## Crystals of four elements, minimum direct gap, mean nearest-neighbour distance, maximum zone-centre phonon frequency without LO shift and formation energy

The numbers in this table are calculated, not measured: minimum direct gap, mean nearest-neighbour distance, maximum zone-centre phonon frequency without LO shift and formation energy for 18 crystals of four elements, from PBEsol runs in VASP.

| crystal | structure | minimum direct gap (eV) | mean nearest-neighbour distance (Å) | max. phonon at Γ, no LO shift (cm⁻¹) | formation energy (eV/atom) |
|---|---|---|---|---|---|
| MgTiAl2O6 | R-3 | 3.39 | 1.874 | 753.58 | -3.01 |
| MgScNO | P4/mmm | 0.75 | 2.179 | 541.24 | -2.38 |
| CaHfPb2O6 | P4mm | 1.76 | 2.142 | 723.83 | -2.16 |
| ZrGe2SnO6 | R3m | 2.65 | 2.001 | 774.01 | -1.97 |
| NaSr2AsI2 | P-6m2 | 0.84 | 3.170 | 185.26 | -1.39 |
| NaAgBrF | R3m | 1.16 | 2.524 | 191.21 | -1.36 |
| Zr2HfTiSe8 | I-42m | 0.21 | 2.560 | 281.05 | -1.03 |
| K2LaAlTe4 | C2/m | 0.35 | 3.065 | 244.12 | -0.98 |
| CaZnCdSe3 | P3m1 | 0.93 | 2.566 | 251.20 | -0.92 |
| ScGa2InN4 | P3m1 | 1.11 | 1.999 | 677.34 | -0.68 |
| KLiH2S2 | P-4m2 | 3.01 | 1.885 | 2529.01 | -0.64 |
| AlGaIn2S6 | P-6m2 | 0.38 | 2.429 | 443.22 | -0.64 |
| ZnAlAsS | R3m | 1.16 | 2.356 | 406.15 | -0.62 |
| CsZnPS4 | I-4 | 2.67 | 2.278 | 500.20 | -0.61 |
| MgCd4Te2Se3 | R3m | 0.31 | 2.666 | 259.51 | -0.59 |
| Zn2Cd2TeSe3 | P3m1 | 0.45 | 2.530 | 223.76 | -0.53 |
| CsNa2CuSe2 | P4mm | 0.45 | 2.681 | 266.00 | -0.51 |
| B5SbAs2P2 | I-4m2 | 0.25 | 2.042 | 746.23 | -0.03 |

Of all crystals in the table, KLiH2S2 has the highest maximum zone-centre phonon frequency without LO shift (2529.01 cm⁻¹) and NaSr2AsI2 the lowest maximum zone-centre phonon frequency without LO shift (185.26 cm⁻¹). In most cases the crystal with the larger mean nearest-neighbour distance has the lower maximum zone-centre phonon frequency without LO shift.

Compare CsNa2CuSe2 with NaAgBrF: mean nearest-neighbour distance is 2.681 Å and 2.524 Å, maximum zone-centre phonon frequency without LO shift is 266.00 cm⁻¹ and 191.21 cm⁻¹. So CsNa2CuSe2 has the larger mean nearest-neighbour distance but the higher maximum zone-centre phonon frequency without LO shift. MgTiAl2O6 and KLiH2S2 sit side by side in mean nearest-neighbour distance, at 1.874 Å and 1.885 Å, but come apart in maximum zone-centre phonon frequency without LO shift, at 753.58 cm⁻¹ and 2529.01 cm⁻¹.